**Calculated density and volume per atom of crystals that contain bismuth**

Using the unnamed code and PBE, we obtained the density and volume per atom of 11 crystals that contain bismuth, listed in the table that follows. The mean atomic mass listed alongside is simply derived from each formula.

```
crystal      structure  density (g/cm³)  volume per atom (Å³)  mean atomic mass (u)
Si3Bi2Te2         P6mm             5.87                 30.62                   108
BiSe4            Fd-3m             6.11                 28.53                   105
In4Bi3P          I-42m             6.40                 36.22                   140
BiC2            P6/mmm             6.48                 19.90                    78
FeBiO4            Cmmm             7.37                 12.36                    55
Ge3BiN           Pm-3m             7.56                 19.37                    88
BiSb2Se         P6/mmm             7.62                 28.95                   133
BiSe3            Fm-3m             7.94                 23.30                   111
BiTe2      cubic Laves             8.31                 30.90                   155
BiTe           WC type             8.45                 33.07                   168
GaBi         rock salt             8.58                 26.98                   139
```

The volume per atom is largest for In4Bi3P (36.22 Å³) and smallest for FeBiO4 (12.36 Å³). Crystals with a higher mean atomic mass mostly show a larger volume per atom too, although not every pair need follow this. GaBi and Si3Bi2Te2 run against this pattern. GaBi has the higher mean atomic mass (139 u vs. 108 u), and still its volume per atom, 26.98 Å³, is smaller than the 30.62 Å³ found for Si3Bi2Te2. Another case runs against the tendency as well. Although the mean atomic mass of BiSe3 (111 u) is higher than that of BiSe4 (105 u), the volume per atom of BiSe3 is smaller than that of BiSe4, with 23.30 Å³ against 28.53 Å³. The mean volume per atom is 31.53 Å³ among the 3 entries that contain tellurium and 24.45 Å³ among those that do not.